Here are 12 crystals of four elements with their shear modulus, elastic constant C13 and elastic constant C12. The values come from PET-OMat-S calculations run in UPET.

| crystal | structure | shear modulus (GPa) | C13 (GPa) | C12 (GPa) |
|---|---|---|---|---|
| NbCr2MoN2 | P4mm | 138.1 | 143.68 | 308.79 |
| Ta3Al2W3C4 | P-3m1 | 119.8 | 172.59 | 124.67 |
| LuScAl2O6 | P-3m1 | 95.5 | 143.00 | 128.16 |
| Ti3Nb3SiGe2 | P-62m | 84.8 | 117.36 | 102.26 |
| La2CoSiO6 | P4/mmm | 83.5 | 102.66 | 79.27 |
| Co3PtSi3Ge | R3 | 67.6 | 137.84 | 147.40 |
| YNbSN2 | P-6m2 | 50.1 | 88.73 | 156.01 |
| Ti2AlPt2P | R3m | 49.1 | 92.93 | 105.42 |
| AlInCoCu | P4mm | 48.0 | 84.88 | 102.31 |
| LaFeRu2O6 | R3 | 44.2 | 137.22 | 169.84 |
| ZnCd2Te2Se | I-4m2 | 15.6 | 33.26 | 19.81 |
| Rb4CuAsBr3 | P-6m2 | 3.5 | 3.57 | 9.77 |

There is a general tendency for the elastic constant C13 to be higher where the elastic constant C12 is higher, with some exceptions. LaFeRu2O6 doesn't fit that tendency. Its elastic constant C12 is higher than that of Ta3Al2W3C4 (169.84 GPa against 124.67 GPa), yet its elastic constant C13 is lower (137.22 GPa against 172.59 GPa). Of all the crystals listed, NbCr2MoN2 has the highest elastic constant C12 and Rb4CuAsBr3 the lowest elastic constant C12: 308.79 GPa and 9.77 GPa, respectively.